## Band gaps of crystals that contain barium

Here you will find calculated values of the band gaps for 10 crystals that contain barium. The calculations were done with SCAN in VASP. Structural relaxation was done beforehand with PBE, and the values here were calculated on those structures. The mean atomic mass depends only on the formula and is listed for reference, not as a calculated result.

```
crystal     structure  mean atomic mass (u)  band gap (eV)
BaIn4Sn3       P4/mmm                 119.1           0.00
BaSrZr2Te6      P-6m2                 117.3           0.00
BaAgRhAs2       I-4m2                  99.6           0.00
BaSrZr2Se6      P-6m2                  88.1           0.00
BaIn4Si3       P4/mmm                  85.1           0.00
BaSrHf2O6      P4/mmm                  67.8           4.08
Ba2ZrHfO6      P4/mmm                  64.0           3.73
Ba2HfTiO6        Pmm2                  59.7           2.72
BaSrZr2O6      P4/mmm                  50.3           3.74
BaSrTi2O6      P4/mmm                  41.7           2.14
```

The band gap increases step by step along BaSrTi2O6 2.14 eV, BaSrZr2O6 3.74 eV, BaSrHf2O6 4.08 eV, where one element is exchanged for the one below it in the same group. The mean atomic mass and the band gap tend to run in opposite directions here: a higher mean atomic mass usually comes with a smaller band gap.

Compare BaSrHf2O6 with BaSrTi2O6. Although BaSrHf2O6 has the higher mean atomic mass (67.8 u, against 41.7 u for BaSrTi2O6), its band gap of 4.08 eV is larger than the 2.14 eV of BaSrTi2O6. Among the crystals, 5 contain oxygen. Their mean band gap is 3.28 eV, compared with 0.00 eV for the others.